The table lists the volume per atom, minimum optical phonon frequency and band gap of 15 crystals that contain sulfur, calculated with PBEsol in the unnamed code.

```
crystal           structure  volume per atom (Å³)  min. optical phonon at Γ (cm⁻¹)  band gap (eV)
Cu2HgSnS4             I-42m                20.823                               45           0.00
ZnCu2PbS4               I-4                20.171                               71           0.00
CuS                P4_2/mmc                17.426                              128           0.00
CsHgMoS4              F-43m                47.328                              -98           0.00
Hg2TeS                  R3m                29.794                               19           0.00
Co2CuS4              spinel                14.493                              139           0.00
GaInAu2S4               I-4                22.141                              -25           0.00
CuBiS2                I-42d                23.517                              -27           0.00
Sn4S5                  I4/m                23.818                               68           0.00
HfSnS4                 Imma                22.861                               23           0.31
Cd4TeSe2S                Pm                28.607                               29           0.35
BaZrS3     cubic perovskite                24.655                              -50           0.37
Sc2SeS2               I-4m2                23.519                               34           0.38
GaInCu2S4               I-4                19.485                               76           0.40
MgH2SO5                C2/c                 9.934                               74           5.65
```

The volume per atom ranges from 9.934 Å³ for MgH2SO5 to 47.328 Å³ for CsHgMoS4. Where the minimum optical phonon frequency is higher, the volume per atom is usually smaller. Sn4S5 has a higher minimum optical phonon frequency than GaInAu2S4 (68 cm⁻¹ against -25 cm⁻¹). Its volume per atom, at 23.818 Å³, is nevertheless larger than the 22.141 Å³ of GaInAu2S4.

Measured band gaps are usually larger than those calculated with PBEsol. Imaginary phonon frequencies are listed here as negative numbers. Where one occurs, the structure is not stable in the form considered.